### Maximum gap near the Fermi level and maximum atomic spin moment of point defects in crystals that contain silicon

The table below lists the maximum gap near the Fermi level and maximum atomic spin moment of 12 point defects in crystals that contain silicon, all calculated with PBE+D3 in CP2K. The atomic positions and cell shapes come from an earlier relaxation with PBE.

```
crystal    crystal structure                                      defect  max. gap near the Fermi level (eV)  max. spin moment of an atom (μB)
Ge2SiN4                I-42d                   O-doped, cell of 28 atoms                                 1.1                             0.623
Si5GeN8                  I-4  N vacancy (next to 3 Si), cell of 27 atoms                                 1.2                             0.460
Si3Ge3N8                 P-6                                     6.25% C                                 1.3                             0.761
Si4SnC5                 P3m1   C vacancy (site 3 of 5), cell of 29 atoms                                 1.4                             0.000
SiGe2PbO8                 C2                                     6.25% N                                 1.7                             1.000
BaSi6N8                 Imm2                   C-doped, cell of 30 atoms                                 1.9                             0.779
Si2GeN4                   Cc  Si vacancy (site 1 of 2), cell of 27 atoms                                 2.0                             0.770
Zn2SiO4                I-42d         Zn-on-Si antisite, cell of 28 atoms                                 2.2                             0.372
Si3N4                 P6_3/m                   C-doped, cell of 42 atoms                                 2.5                             0.740
Si3GeO8                   C2  Si vacancy (site 2 of 2), cell of 23 atoms                                 2.8                             0.976
Si2GeO6                   C2                                      25% Al                                 3.9                             0.279
SiO2                P4_12_12                                      25% Ga                                 4.7                             0.195
```

- The maximum gap near the Fermi level and the maximum atomic spin moment do not appear to be related in any clear way here.
- If we take the 5 crystals that contain oxygen, their maximum gap near the Fermi level averages 3.1 eV. For the rest of the table the average is 1.6 eV.
- Of all the crystals in the table, SiO2 with 25% Ga has the largest maximum gap near the Fermi level, 4.7 eV, and O-doped Ge2SiN4 the smallest, 1.1 eV.